# Band gap, effective electron mass and effective hole mass for a set of crystals of two elements

For 9 crystals of two elements we computed the band gap, effective electron mass and effective hole mass at the TASK level in GPAW. The results are given in the following table. For the structures, we relied on a prior relaxation with r2SCAN. The mean atomic mass column is derived from the formula alone and is not part of the computed results.

\begin{tabular}{lrrrrr}
\hline
crystal & structure & band gap (eV) & mean atomic mass (u) & electron mass (mₑ) & hole mass (mₑ) \\
\hline
CdP2 & P2\_1/c & 1.211 & 58.1 & 0.30 & 0.4 \\
InN & wurtzite & 0.472 & 64.4 & 0.05 & 0.2 \\
Na3Sb & P6\_3/mmc & 2.199 & 47.7 & 0.20 & 0.6 \\
GaN & wurtzite & 3.091 & 41.9 & 0.20 & 0.4 \\
Li2Te & antifluorite & 4.042 & 47.2 & 0.35 & 0.6 \\
Ba3P4 & Fdd2 & 1.023 & 76.6 & 0.69 & 0.8 \\
InCl & rock salt & 2.780 & 75.1 & 0.36 & 0.4 \\
BN & zinc blende & 5.420 & 12.4 & 0.36 & 0.3 \\
PbTe & rock salt & 1.696 & 167.4 & 0.18 & 0.1 \\
\hline
\end{tabular}

The band gap is largest for BN (5.420 eV) and smallest for InN (0.472 eV). There is a tendency for a larger band gap to come with a lower mean atomic mass, with some exceptions. One exception is PbTe compared with InN: PbTe has the larger band gap of the two (1.696 eV against 0.472 eV), yet its mean atomic mass is higher (167.4 u against 64.4 u).